### Calculated volume per atom, shear modulus and bulk modulus of crystals that contain tungsten

For 11 crystals that contain tungsten, the volume per atom, shear modulus and bulk modulus were calculated with PET-OMAD-S, using UPET 0.3.1. The values are collected below.

```
crystal	structure	volume per atom (Å³)	shear modulus (GPa)	bulk modulus (GPa)
WMoSe6	P4/mmm	29.094	24.9	80
WBiAs	Pmn2_1	21.618	55.3	110
IrWO4	Cmmm	10.963	74.3	271
Nb2W3	I4/mmm	16.371	82.5	228
NbW5	Cmmm	15.979	106.1	269
V2WGe6	C222	14.444	107.8	157
W4SiGe7	Imm2	14.713	142.1	190
TaW3N4	Amm2	10.248	142.4	352
V2WMoSi8	Cmm2	12.941	149.6	192
TiTa2W2C5	C2/m	10.463	158.2	310
NbW2CN2	Amm2	10.392	183.7	342
```

No crystal here has a bulk modulus above that of TaW3N4, which is 352 GPa, and none has one below that of WMoSe6, which is 80 GPa. As a tendency, the crystals with the larger volumes per atom are those with the lower bulk moduli, with some exceptions. One case against the tendency: Nb2W3 has a volume per atom of 16.371 Å³ and V2WGe6 one of 14.444 Å³, but the bulk modulus of Nb2W3 (228 GPa) is higher than that of V2WGe6 (157 GPa).